The table below lists the volume per atom and Poisson's ratio of 13 crystals that contain zinc, all calculated with Stillinger-Weber in LAMMPS 22 Jul 2025.

```json
[
  {"crystal": "ZnCdHgSe3", "structure": "C222_1", "volume per atom (Å³)": 26.1, "Poisson's ratio": 0.3071},
  {"crystal": "Zn2TeSe", "structure": "Pmn2_1", "volume per atom (Å³)": 25.6, "Poisson's ratio": 0.3155},
  {"crystal": "Zn6TeSe4S", "structure": "P3m1", "volume per atom (Å³)": 23.4, "Poisson's ratio": 0.3174},
  {"crystal": "Zn5HgTe6", "structure": "Cm", "volume per atom (Å³)": 29.2, "Poisson's ratio": 0.3315},
  {"crystal": "Zn2CdTeSe2", "structure": "P3m1", "volume per atom (Å³)": 26.2, "Poisson's ratio": 0.3043},
  {"crystal": "ZnCd2Hg3Te6", "structure": "P3m1", "volume per atom (Å³)": 32.8, "Poisson's ratio": 0.3314},
  {"crystal": "Zn2Hg3Se2S3", "structure": "R3m", "volume per atom (Å³)": 24.2, "Poisson's ratio": 0.3272},
  {"crystal": "Zn4TeSe2S", "structure": "Amm2", "volume per atom (Å³)": 23.6, "Poisson's ratio": 0.3122},
  {"crystal": "ZnHgSeS", "structure": "R3m", "volume per atom (Å³)": 24.0, "Poisson's ratio": 0.3343},
  {"crystal": "Zn5Cd3S8", "structure": "Pm", "volume per atom (Å³)": 21.6, "Poisson's ratio": 0.3064},
  {"crystal": "Zn5HgTe6", "structure": "Pm", "volume per atom (Å³)": 29.2, "Poisson's ratio": 0.3312},
  {"crystal": "Zn8Cd2TeSe4S5", "structure": "Pm", "volume per atom (Å³)": 22.8, "Poisson's ratio": 0.3072},
  {"crystal": "Zn3Hg2SeS4", "structure": "Imm2", "volume per atom (Å³)": 22.4, "Poisson's ratio": 0.3590}
]
```

In this set, no crystal exceeds Zn3Hg2SeS4 in Poisson's ratio (0.3590), and none falls below Zn2CdTeSe2 (0.3043). Knowing the volume per atom of a crystal here tells us little about its Poisson's ratio, since the two do not appear to be related in any clear way. If we separate out the 7 crystals that contain mercury, their mean Poisson's ratio comes to 0.3317, while the rest average 0.3105.